Below are calculated values of the shear modulus, Debye temperature and formation energy for 11 crystals of three elements. The method throughout was r2SCAN, run in VASP 6.6.1.

```
crystal         structure  shear modulus (GPa)  elastic Debye temperature (K)  formation energy (eV/atom)
In3AsP2              Imm2                   33                            284                       −0.37
Ti3AlN4             Pm-3m                  201                            987                       −1.73
Ba3GeO              Pm-3m                   28                            239                       −1.50
Cd4SeS3             P-43m                   17                            207                       −0.78
Mg3ZnO4             Pm-3m                  121                            812                       −2.67
Sc3TlC              Pm-3m                   89                            466                       −0.79
CaTiO3   cubic perovskite                  117                            797                       −3.43
PdPt3S4              Fmmm                   32                            237                       −0.53
Ca3GeO              Pm-3m                   55                            486                       −1.75
CsGeBr3  cubic perovskite                   15                            190                       −1.34
AlIn3O4              Amm2                   29                            306                       −1.84
```

Where the formation energy is higher, the Debye temperature is mostly lower, though not in every case. In3AsP2 goes against this: its formation energy is higher than that of CsGeBr3 (−0.37 eV/atom against −1.34 eV/atom), yet its Debye temperature is higher (284 K against 190 K). Ti3AlN4 and CaTiO3 are a further exception: Ti3AlN4 has the higher formation energy (−1.73 eV/atom against −3.43 eV/atom), yet its Debye temperature is higher, at 987 K against 797 K. Of the crystals listed, In3AsP2 has the highest formation energy, at −0.37 eV/atom, whilst CaTiO3 has the lowest, at −3.43 eV/atom. Although the formation energy of Ti3AlN4 (−1.73 eV/atom) is close to that of Ca3GeO (−1.75 eV/atom), the Debye temperature is quite different, 987 K for Ti3AlN4 and 486 K for Ca3GeO.